For 9 crystals that contain strontium, the band gap on the k-point mesh and formation energy given below were obtained from PBE+U calculations performed in VASP. A gap below 0.1 eV counts as zero. Mean atomic masses were determined from the formulas and are not computed results.

| crystal | gap on the k-point mesh (eV) | formation energy (eV/atom) | mean atomic mass (u) |
|---|---|---|---|
| SrCoSi2O6 (C2/c) | 2.8 | -2.93 | 29.87 |
| SrCr2Ga2O7 (C2/c) | 1.7 | -2.37 | 36.92 |
| Sr2Ni2GeO7 (P2_1) | 1.6 | -2.06 | 39.77 |
| Sr5V4O15 (P-3m1) | 1.4 | -2.88 | 36.74 |
| Ba2SrMn3O9 (P6_3/mmc) | 1.2 | -2.47 | 44.74 |
| Sr5V3Mn2O15 (P-3m1) | 0.0 | -2.74 | 37.63 |
| Sr2Eu2Pd7Sn9 (P-4m2) | 0.0 | -0.66 | 114.62 |
| Ba2Sr3Cr5O15 (P4mm) | 0.0 | -2.55 | 41.50 |
| Ba2Sr2Mn3O10 (I4/mmm) | 0.0 | -2.52 | 45.57 |

The data show a tendency for the mean atomic mass to be lower in crystals whose band gap on the k-point mesh is larger. Comparing Ba2SrMn3O9 with Sr5V3Mn2O15 gives a counterexample. The band gap on the k-point mesh of Ba2SrMn3O9 (1.2 eV) exceeds that of Sr5V3Mn2O15 (0.0 eV), while the mean atomic mass of Ba2SrMn3O9 (44.74 u) is higher than that of Sr5V3Mn2O15 (37.63 u).